We calculate the maximum atomic spin moments of 9 crystals of three elements with LDA (VWN), using FLEUR MaX-R8.1, and collect the results in the table below. We take the crystal structures as relaxed with PBE and do not relax them again. We compute the mean atomic mass from the formula rather than from the simulations.

```
crystal            max. spin moment of an atom (μB)  mean atomic mass (u)
SmLuIn2 (Heusler)                              5.67                 138.7
MnNi2Sn (Heusler)                              3.44                  72.8
Ti2CoSi (F-43m)                                1.31                  45.7
Fe2CoCu (P2/m)                                 2.47                  58.5
Mn2AlB2 (Cmmm)                                 0.18                  31.7
AlCo4Si (P-6m2)                                0.00                  48.5
Co2IrRu (P4/mmm)                               0.78                 102.8
ScHfCo2 (Pm-3m)                                0.00                  85.3
MnFeO2 (I4_1/amd)                              4.05                  35.7
```

The 5 crystals that contain cobalt have a mean maximum atomic spin moment of 0.91 μB, and the others have one of 3.33 μB. Comparing the maximum atomic spin moment with the mean atomic mass, we see no consistent pattern.